Values of densities of states near the Fermi level in a set of crystals of space group P6/mmm that contain boron

We calculated the densities of states near the Fermi level of 7 crystals of space group P6/mmm that contain boron with revPBE, using FLEUR, and list them in the following table. Before the property calculations, each structure was relaxed with PBEsol. The mean atomic mass was obtained from the formula of each crystal, not calculated.

```
crystal  DOS within 0.2 eV of the Fermi level (states/eV per atom)  mean atomic mass (u)
NbB2                                                          0.34                 38.18
HfB2                                                          0.10                 66.70
TiB2                                                          0.13                 23.16
ZrB2                                                          0.10                 37.61
ScB2                                                          0.30                 22.19
YB2                                                           0.32                 36.84
MgB2                                                          0.23                 15.31
```

Knowing the density of states near the Fermi level of a crystal here says little about its mean atomic mass.